## Crystals that contain chromium: maximum zone-centre phonon frequency without LO shift, formation energy, minimum optical phonon frequency and volume per atom

The table lists the maximum zone-centre phonon frequency without LO shift, formation energy, minimum optical phonon frequency and volume per atom of 18 crystals that contain chromium, calculated with MACE-MPA-0 in MACE 0.3.16.

```
crystal             max. phonon at Γ, no LO shift (cm⁻¹)  formation energy (eV/atom)  min. optical phonon at Γ (cm⁻¹)  volume per atom (Å³)
Cr3Mo3CN5 (P3m1)                                  560.19                       -0.25                          -120.81                   9.6
Cr2AlSi (P6_3/mmc)                                246.29                        0.02                            47.90                  12.4
Ta3Cr5 (P4/mmm)                                   262.34                        0.02                            52.51                  14.2
VCr2WN4 (P3m1)                                    551.11                       -0.56                            53.16                   8.9
VCrAs2 (P-3m1)                                    237.35                       -0.29                           163.90                  15.9
NbCr2WN2 (P4/nmm)                                 559.71                       -0.51                            40.53                  11.0
Hf2TiCrN4 (P2/m)                                  495.28                       -1.42                            78.11                  10.4
NaCrWS4 (P2/m)                                    349.22                       -0.70                          -107.22                  20.2
Hf3CrN4 (C2/m)                                    510.76                       -1.44                            94.95                  11.0
CrAlNi6 (P4/mmm)                                  306.33                       -0.23                           136.65                  11.2
Nb3Cr2N5 (C2/m)                                   474.23                       -0.72                           -61.31                  10.2
Hf2NbCr2N5 (R3m)                                  480.18                       -1.09                            79.92                  10.4
Nb4CrN5 (P-6m2)                                   570.38                       -0.89                            68.19                  10.6
CrBe2Co (Heusler)                                 524.41                       -0.07                           164.30                   9.5
ZrTiCrN3 (P3m1)                                   483.09                       -1.29                           100.10                  10.0
TiCrSiN (R3m)                                     347.26                       -0.72                           131.06                  11.4
TaCrMoC3 (P3m1)                                   571.37                       -0.15                           -39.31                  10.0
CrFeNiCu (P4mm)                                   253.34                        0.15                           122.04                  11.5
```

Crystals with a higher maximum zone-centre phonon frequency without LO shift mostly had a smaller volume per atom. Against this tendency, the volume per atom of NbCr2WN2 (11.0 Å³) was larger than that of ZrTiCrN3 (10.0 Å³), even though its maximum zone-centre phonon frequency without LO shift was higher (559.71 cm⁻¹ against 483.09 cm⁻¹). A similar maximum zone-centre phonon frequency without LO shift did not mean a similar volume per atom: NaCrWS4 and TiCrSiN had 349.22 cm⁻¹ and 347.26 cm⁻¹, yet 20.2 Å³ and 11.4 Å³. The 10 crystals that contain nitrogen had a mean volume per atom of 10.3 Å³, the others one of 13.1 Å³. The largest volume per atom was found for NaCrWS4, at 20.2 Å³. The smallest volume per atom belonged to VCr2WN4, at 8.9 Å³. In the phonon table, negative frequencies were used to denote imaginary frequencies. An imaginary frequency indicated that the structure was not stable in the form that was calculated. Some of these crystals exist only on paper, and calculations of this kind did not establish whether all of them can be made.